## Calculated density of states near the Fermi level and work function of films that contain tantalum

In this table, 12 films that contain tantalum appear with their density of states near the Fermi level and work function. None of the numbers were measured. All were calculated with r2SCAN in VASP 6.6.1.

```
crystal,crystal structure,film,DOS within 0.2 eV of the Fermi level (states/eV per atom),work function (eV)
Ta2N(11-20),P-31m,5.3 Å,0.9,3.9
Ta8Au(001),I4/mmm,3.4 Å,1.2,3.9
Zr2TaC3(10-10),P-3m1,8.4 Å,0.3,3.6
TaW(110),Cmme,7.9 Å,0.9,4.0
Ta8Pt(100),I4/mmm,4.8 Å,1.0,3.7
TaW2Si6(100),C2/m,7.9 Å,0.5,4.4
TaAlCo2(110),Heusler,6.2 Å,0.6,4.6
Ta8Co(110),I4/mmm,6.8 Å,1.1,4.9
Ta6V7(10-11),R-3m,8.5 Å,1.1,4.0
Ta3WMo2(110),P4/mmm,6.8 Å,1.0,4.7
Hf2TaSi2(100),P4/mbm,10.2 Å,0.7,4.0
Ta2NbC3(10-10),P-3m1,5.4 Å,0.3,4.2
```

Between work function and density of states near the Fermi level there is no evident trend across the listed crystals.